Calculated values of the ionisation energy, band gap and electron affinity are reported for 8 films with (11-20) faces that contain tellurium. All calculations were performed with GPAW 26.7.0 at the PBE0@PBE level. The geometries used here were obtained from an earlier relaxation with PBEsol.

```
crystal            crystal structure                    film  ionisation energy (eV)  band gap (eV)  electron affinity (eV)
MgCdTe2(11-20)                  P3m1                   4.6 Å                    6.65           4.06                   2.595
ZnCdTe2(11-20)                   R3m                   4.4 Å                    6.24           3.62                   2.615
Zn4TeS3(11-20)                  P3m1                   9.8 Å                    6.16           3.29                   2.866
MgZnTe2(11-20)                   R3m                   6.6 Å                    6.31           3.27                   3.040
Li2Ga2TeS3(11-20)                  –  8 Å, Te at the surface                    6.79           3.39                   3.393
NaBiTe2(11-20)                   R3m                  10.5 Å                    5.71           2.15                   3.558
Ge3TeSeS(11-20)                 P3m1                   9.9 Å                    5.20           1.55                   3.650
GeTe(11-20)                      R3m                   6.2 Å                    5.28           1.36                   3.925
```

The upper end of the band gap range is occupied by MgCdTe2(11-20) (4.06 eV) and the lower end by GeTe(11-20) (1.36 eV). A broad inverse correlation between electron affinity and band gap is observed, with a larger electron affinity mostly going together with a smaller band gap.

One counterexample is found in Li2Ga2TeS3(11-20), whose electron affinity is larger than that of Zn4TeS3(11-20) (3.393 eV against 2.866 eV) while its band gap is larger (3.39 eV against 3.29 eV). Averaged over the 3 crystals that contain zinc, the band gap amounts to 3.39 eV. The average over the rest of the table is 2.50 eV.